# Calculated minimum direct gap and ionisation energy for sheets that contain chlorine

The following table collects the minimum direct gap and ionisation energy for 8 sheets that contain chlorine. Every entry comes from a calculation with r2SCAN in VASP 6.6.1. The structures used here were relaxed beforehand with PBE+D3(BJ).

```
crystal            form  minimum direct gap (eV)  ionisation energy (eV)
ZrNCl          2 layers                     2.46                    6.87
ZrTiN2Cl2  single layer                     1.92                    6.99
NaBiCl4        2 layers                     3.28                    7.85
LiGaCl4        3 layers                     3.86                    8.15
AlClO          3 layers                     6.90                    8.24
MgCdCl4        2 layers                     4.80                    8.28
CdCl2          4 layers                     4.29                    8.33
MgCl2          2 layers                     6.84                    8.59
```

There is a clear tendency here: where the minimum direct gap is larger, the ionisation energy is usually higher too. An exception appears with AlClO and CdCl2. Although AlClO has the larger minimum direct gap (6.90 eV against 4.29 eV), its ionisation energy of 8.24 eV is lower than the 8.33 eV of CdCl2.